Here we collect 13 crystals that contain potassium together with their longitudinal speed of sound, mean nearest-neighbour distance, band gap and shear modulus. Every value was calculated with PBEsol, using Quantum ESPRESSO.

| crystal | longitudinal speed of sound (km/s) | mean nearest-neighbour distance (Å) | band gap (eV) | shear modulus (GPa) |
|---|---|---|---|---|
| KAu3Se2 (P-3m1) | 1.887 | 2.6423 | 0.8 | 8.0 |
| CsKPt4Se6 (R3m) | 2.478 | 2.6110 | 1.0 | 13.6 |
| KBr (rock salt) | 3.060 | 3.2740 | 4.3 | 8.2 |
| KMnSb (P4/nmm) | 3.348 | 2.9514 | 0.6 | 16.7 |
| K2IBrO6 (R3m) | 3.382 | 1.9824 | 2.8 | 15.2 |
| KZn2BO3F2 (R32) | 3.581 | 1.7664 | 3.4 | 13.3 |
| KCu4S3 (P4/mmm) | 4.158 | 2.4203 | 0.0 | 22.0 |
| K2S (antifluorite) | 4.277 | 3.1651 | 2.4 | 10.2 |
| RbK3F4 (Pm-3m) | 4.326 | 2.6917 | 5.8 | 17.1 |
| K4Li4TeS3 (I4mm) | 4.429 | 2.7594 | 2.8 | 16.2 |
| KNaF2 (P4/mmm) | 5.127 | 2.5196 | 5.6 | 22.0 |
| KCoF3 (cubic perovskite) | 5.662 | 2.1801 | 0.0 | 31.6 |
| KTaO3 (cubic perovskite) | 7.296 | 2.1586 | 2.1 | 130.0 |

If we compare two crystals, the one with the higher longitudinal speed of sound will in most cases also have the higher shear modulus. K2S and KMnSb go against the tendency. Although the longitudinal speed of sound of K2S is higher (4.277 km/s versus 3.348 km/s), its shear modulus is lower than that of KMnSb (10.2 GPa versus 16.7 GPa). The longitudinal speed of sound is highest for KTaO3, at 7.296 km/s, and lowest for KAu3Se2, at 1.887 km/s. Calculations of this kind do not tell us whether all of these crystals can actually be made. Some of them exist only on paper.